For 16 crystals that contain calcium I computed the density and volume per atom with PBE in VASP 6.6.1, and the results are collected in the table below. Unlike the other columns, the mean atomic mass is simply worked out from the formula.

| crystal | structure | mean atomic mass (u) | density (g/cm³) | volume per atom (Å³) |
|---|---|---|---|---|
| SrCaAl2O6 | P4/mmm | 27.77 | 4.219 | 10.9 |
| CaYAlO4 | I4mm | 31.42 | 4.554 | 11.5 |
| Ca2FeSbO6 | P2_1/m | 35.38 | 4.847 | 12.1 |
| SrCa3Sc2Ru2O12 | R3 | 34.59 | 4.605 | 12.5 |
| SrCaH4 | Pmn2_1 | 21.96 | 2.714 | 13.4 |
| Ca3Ga2N4 | C2/c | 35.08 | 4.151 | 14.0 |
| Ca6GaN5 | P6_3/mcm | 31.69 | 2.972 | 17.7 |
| CaOsS3 | I4/mcm | 65.30 | 5.653 | 19.2 |
| CaZn2AsP | P3m1 | 55.35 | 4.510 | 20.4 |
| CaMgSi | Pnma | 30.82 | 2.233 | 22.9 |
| CaHgAs | P-62m | 105.20 | 6.988 | 25.0 |
| CaMnBi2 | P4/nmm | 128.24 | 7.739 | 27.5 |
| CaIn10Hg | P6/mmm | 115.74 | 6.374 | 30.2 |
| Sr3CaMg8 | P3m1 | 41.45 | 2.251 | 30.6 |
| CaBi3 | Cu3Au type | 166.75 | 8.854 | 31.3 |
| CaCdSbI | Pmm2 | 100.29 | 3.704 | 45.0 |

The volume per atom is largest for CaCdSbI, at 45.0 Å³, and smallest for SrCaAl2O6, at 10.9 Å³. On the whole, a larger volume per atom goes along with a higher mean atomic mass in this set. The trend breaks for CaMgSi relative to Ca2FeSbO6, where a larger volume per atom (22.9 Å³ rather than 12.1 Å³) comes with a mean atomic mass that is lower, namely 30.82 u rather than 35.38 u. CaIn10Hg and Sr3CaMg8 have nearly the same volume per atom (30.2 Å³ and 30.6 Å³), yet their mean atomic mass differs clearly, at 115.74 u and 41.45 u. Taking only the 4 crystals that contain oxygen, the average volume per atom is 11.8 Å³, compared with 24.8 Å³ for those that do not.